Crystals of space group P3m1 compared by density, isotopically pure lattice thermal conductivity at 300 K and minimum optical phonon frequency

Below are density, isotopically pure lattice thermal conductivity at 300 K and minimum optical phonon frequency for 11 crystals of space group P3m1. All numbers come from PBEsol calculations run in VASP.

```
crystal    density (g/cm³)  lattice thermal conductivity at 300 K, single isotopes (W/(m K))  min. optical phonon at Γ (cm⁻¹)
Cd3HgS4               5.53                                                                 4                               27
Ga3AlN4               5.44                                                               167                              107
ZnBeHgS3              5.32                                                                 2                               31
AlGa3Sb4              5.22                                                                24                               37
Ga3AlAs4              4.89                                                                29                               50
Al3GaSb4              4.54                                                                25                               38
Al2InAs2P             4.09                                                                17                               47
BaMg2AsP              3.81                                                                 5                               95
ScAl3N4               3.33                                                                90                              120
Al3AsP2               2.84                                                                46                               74
Si11Ge                2.61                                                                62                               60
```

- The isotopically pure lattice thermal conductivity at 300 K ranges from 2 W/(m K) for ZnBeHgS3 to 167 W/(m K) for Ga3AlN4.
- Crystals with a higher isotopically pure lattice thermal conductivity at 300 K mostly have a higher minimum optical phonon frequency as well, though not in every case.
- Compare Ga3AlAs4 with BaMg2AsP. The isotopically pure lattice thermal conductivity at 300 K of Ga3AlAs4 is 29 W/(m K), that of BaMg2AsP 5 W/(m K), and yet the minimum optical phonon frequency of Ga3AlAs4 (50 cm⁻¹) is lower than that of BaMg2AsP (95 cm⁻¹).